For 9 crystals that contain germanium, the table gives band gaps as calculated with LDA (VWN) in FLEUR MaX-R8.1. These calculations use structures previously relaxed with r2SCAN+D3(BJ). The mean atomic mass is not a calculated result but follows from the formula.

```
crystal           mean atomic mass (u)  band gap (eV)
GeSn2Se6 (P-31m)                  87.1           0.22
GeSiC2 (P-6m2)                    31.2           1.51
La2GeI2 (R-3m)                   120.8           0.33
ZnGeN2 (P-6m2)                    41.5           0.00
GeSeS (P2/m)                      61.2           0.00
GeSnSe4 (P-3m1)                   84.5           0.00
La2GeCl2 (R-3m)                   84.3           0.34
La2GeBr2 (R-3m)                  102.1           0.37
GeSnSe3S (P3m1)                   76.7           0.00
```

Sorting by band gap leaves the mean atomic mass without any clear pattern. In the series La2GeCl2 0.34 eV, La2GeBr2 0.37 eV, La2GeI2 0.33 eV, one element moves down its group, but the band gap does not change in one direction throughout. As a rule, LDA (VWN) underestimates band gaps relative to measurement.